**Computed formation energy and density for crystals that contain iron**

We ran PET-OMat-S calculations in UPET for 16 crystals that contain iron. The table shows the resulting formation energy and density. The column with mean atomic mass needs no calculation. The formula fixes it.

| crystal | structure | formation energy (eV/atom) | density (g/cm³) | mean atomic mass (u) |
|---|---|---|---|---|
| Fe3Ni2Rh | P3m1 | 0.007 | 8.91 | 64.64 |
| FeCo6Sb | P4/mmm | 0.058 | 9.29 | 66.40 |
| Mn3Fe3Co2 | P-4m2 | 0.031 | 8.22 | 56.28 |
| FeCo4 | C2/m | 0.019 | 8.77 | 58.32 |
| NaFeNiAs2 | I-4m2 | -0.315 | 5.45 | 57.47 |
| FeCo3Pt2 | P3m1 | 0.022 | 13.44 | 103.80 |
| FePd4Pt3 | I4/mmm | -0.093 | 14.67 | 133.35 |
| Cr5Fe | Cmmm | 0.068 | 7.62 | 52.64 |
| Fe3Te4 | C2/m | -0.032 | 8.06 | 96.85 |
| MnFe3CoPt3 | P-4m2 | -0.163 | 13.27 | 108.33 |
| FeNi6 | C2/m | -0.030 | 8.89 | 58.29 |
| FeB | Cmcm | -0.378 | 6.95 | 33.33 |
| Fe2Ni4PtIr | Pmm2 | -0.095 | 12.45 | 91.72 |
| CrFe3 | P4/mmm | 0.063 | 8.01 | 54.88 |
| Mn3Fe2Ni3 | Pmmm | -0.009 | 8.33 | 56.57 |
| FeNi5Pt2 | P4/mmm | -0.124 | 12.60 | 92.43 |

In density, NaFeNiAs2 sits at the bottom with 5.45 g/cm³. FePd4Pt3 sits at the top with 14.67 g/cm³. A higher mean atomic mass tends to go with a higher density. Compare Fe3Te4 and Fe3Ni2Rh. Fe3Te4 has a higher mean atomic mass (96.85 u, against 64.64 u for Fe3Ni2Rh), but a lower density (8.06 g/cm³, against 8.91 g/cm³). Fe3Te4 is less dense than Fe3Ni2Rh even with heavier atoms. Each atom takes up 19.95 Å³, against 12.04 Å³ in Fe3Ni2Rh. Density is the mean atomic mass over the volume per atom, so the extra room decides it. The mean density is 13.29 g/cm³ for the 5 crystals that contain platinum and 8.05 g/cm³ for the rest. Some of these crystals exist only on paper. The calculations do not show whether they can all be made.